The table lists band gap and maximum atomic spin moment for 6 crystals that contain chlorine, calculated with r2SCAN+rVV10 in VASP. Prior to these calculations, all structures had been relaxed with rVV10.

| crystal | structure | band gap (eV) | max. spin moment of an atom (μB) |
|---|---|---|---|
| Ag2ReCl6 | R-3 | 1.410 | 2.473 |
| Au2ReCl6 | R-3 | 0.908 | 2.419 |
| NiCl2 | P4/mmm | 0.000 | 1.224 |
| MnCl2 | P4/mmm | 0.167 | 4.500 |
| FeBrCl | P3m1 | 0.000 | 3.606 |
| FeCl2 | CdI2 type | 0.000 | 3.623 |

Sorting the entries by band gap does not produce any clear trend in maximum atomic spin moment.